Computed net spin moment per atom, volume per atom and formation energy for a set of crystals of space group Fm-3m that contain platinum

The following table reports calculated net spin moment per atom, volume per atom and formation energy for 12 crystals of space group Fm-3m that contain platinum, obtained with PBE in VASP. The column for the mean atomic mass contains values derived from the chemical formulae, not from the calculations.

```
crystal        net moment per atom (μB)  mean atomic mass (u)  volume per atom (Å³)  formation energy (eV/atom)
FePt7Ru8Bi8                        0.00                 162.6                  19.5                       0.212
Ni3Pt                              0.48                  92.8                  12.3                       0.043
Fe21Pt2C6                          1.53                  56.4                  10.1                       0.030
Ni7Pt                              0.61                  75.7                  11.6                      −0.030
FeNi6Pt                            0.89                  75.4                  11.7                      −0.069
Co21Pt2B6                          0.88                  58.4                  10.0                      −0.159
Mn3Pt20P6                          0.49                 146.6                  15.5                      −0.256
Lu3Cd8Ni3Pt                        0.00                 119.7                  19.5                      −0.269
V6Ga16Pt7                          0.23                  96.1                  16.3                      −0.306
Mn3Ni12Pt8Si6                      0.47                  89.6                  13.5                      −0.364
Ti6Ga16Ni6Pt                       0.00                  67.2                  14.7                      −0.442
V6Al8Ga8Pt7                        0.30                  84.3                  15.6                      −0.477
```

The volume per atom and the net spin moment per atom are inversely correlated: where the volume per atom is larger, the net spin moment per atom is usually smaller. Comparing Mn3Pt20P6 and Mn3Ni12Pt8Si6 shows a deviation from this behaviour, since Mn3Pt20P6 combines a larger volume per atom (15.5 Å³ against 13.5 Å³) with a net spin moment per atom that is larger (0.49 μB against 0.47 μB).

The same kind of exception also holds for V6Ga16Pt7 and Ti6Ga16Ni6Pt, where the volume per atom of V6Ga16Pt7 (16.3 Å³) is larger than that of Ti6Ga16Ni6Pt (14.7 Å³), although the net spin moment per atom of V6Ga16Pt7 (0.23 μB) is larger than the 0.00 μB of Ti6Ga16Ni6Pt. The 3 crystals that contain iron have a mean net spin moment per atom of 0.81 μB, compared with 0.38 μB for the remaining crystals. A comparison of Fe21Pt2C6 and Co21Pt2B6 reveals a clear difference in net spin moment per atom (1.53 μB and 0.88 μB) despite nearly equal values of the volume per atom (10.1 Å³ and 10.0 Å³).